# Computed net spin moment per atom outside the frozen 4f shells and lattice parameter c for a set of crystals of space group C2

Using PBE as implemented in VASP 6.6.1, we computed the net spin moment per atom outside the frozen 4f shells and lattice parameter c of 6 crystals of space group C2, and the table shows them side by side. The mean atomic mass is not a calculated result. It follows directly from the chemical formula.

\begin{tabular}{lrrr}
\hline
crystal & mean atomic mass (u) & net moment per atom, without frozen 4f (μB) & c (Å) \\
\hline
PrHo2Cr6Bi6 & 136 & 0.00 & 8.29 \\
SmMn4Sn6 & 98 & 0.00 & 6.88 \\
Er2Ti6In15Fe7 & 91 & 0.04 & 9.22 \\
K4DyNi2Se6 & 70 & 0.00 & 8.48 \\
Pr2Mn2OsB5 & 64 & 0.09 & 7.78 \\
NdMn2P2 & 63 & 0.35 & 6.68 \\
\hline
\end{tabular}

A mean net spin moment per atom outside the frozen 4f shells of 0.15 μB for the 3 crystals that contain manganese stands against 0.01 μB for all the others. In most rows, net spin moment per atom outside the frozen 4f shells and mean atomic mass pull in opposite directions: a larger net spin moment per atom outside the frozen 4f shells usually comes with a lower mean atomic mass. Er2Ti6In15Fe7 and K4DyNi2Se6 do not fit the pattern. The net spin moment per atom outside the frozen 4f shells of Er2Ti6In15Fe7, 0.04 μB, is larger than that of K4DyNi2Se6, 0.00 μB, but its mean atomic mass is higher: 91 u versus 70 u.